Crystals of space group P2: density, lattice parameter c, minimum direct gap and mean nearest-neighbour distance

The table lists 7 crystals of space group P2. For each one it gives the density, lattice parameter c, minimum direct gap and mean nearest-neighbour distance. All values were calculated with PBE+U in SIESTA 5.4.2.

| crystal | density (g/cm³) | c (Å) | minimum direct gap (eV) | mean nearest-neighbour distance (Å) |
|---|---|---|---|---|
| LiInW2O8 | 7.05 | 5.030 | 2.9 | 1.90 |
| NaInW2O8 | 6.89 | 5.113 | 2.8 | 1.92 |
| InAgW2O8 | 7.64 | 5.141 | 1.4 | 1.93 |
| ScCuW2O8 | 7.04 | 5.029 | 1.4 | 1.90 |
| AlCuW2O8 | 7.48 | 4.958 | 1.1 | 1.89 |
| InCuW2O8 | 7.61 | 5.058 | 1.0 | 1.91 |
| GaCuW2O8 | 7.73 | 4.997 | 0.9 | 1.90 |

Of all crystals in the table, InAgW2O8 has the largest lattice parameter c (5.141 Å). AlCuW2O8 has the smallest lattice parameter c (4.958 Å). Compare the lattice parameter c and mean nearest-neighbour distance columns. Mostly, where the lattice parameter c is larger, the mean nearest-neighbour distance is larger too. In the series AlCuW2O8 4.958 Å, GaCuW2O8 4.997 Å, InCuW2O8 5.058 Å, one element is replaced by the next one down its group. Each time, the lattice parameter c increases. Keep in mind that some of these crystals exist only on paper. Calculations like these cannot tell whether all of them can be made.